For 7 crystals that contain carbon, the table gives the densities of states near the Fermi level as calculated with LDA in Quantum ESPRESSO 7.5. The calculations start from crystal structures that rev-vdW-DF2 has already relaxed. The column of mean atomic mass needs no calculation. We read it off the formula.

```
crystal           mean atomic mass (u)  DOS within 0.2 eV of the Fermi level (states/eV per atom)
GePbTeC (R3m)                      105                                                       0.24
Si4GeC3 (Pmm2)                      28                                                       0.11
MgTl2C2 (P-3m1)                     91                                                       0.41
GePb4C3 (P3m1)                     117                                                       0.32
Si3GePb2C4 (R3m)                    62                                                       0.19
GeSn4C3 (R3m)                       73                                                       0.23
GePb2C2 (R3m)                      102                                                       0.28
```

Where the density of states near the Fermi level is higher, the mean atomic mass tends to be higher too. MgTl2C2 and GePbTeC break the tendency. The density of states near the Fermi level is higher for MgTl2C2 (0.41 states/eV per atom, against 0.24 states/eV per atom), while the mean atomic mass is lower for MgTl2C2 (91 u, against 105 u). We find the highest density of states near the Fermi level for MgTl2C2, at 0.41 states/eV per atom, and the lowest density of states near the Fermi level for Si4GeC3, at 0.11 states/eV per atom.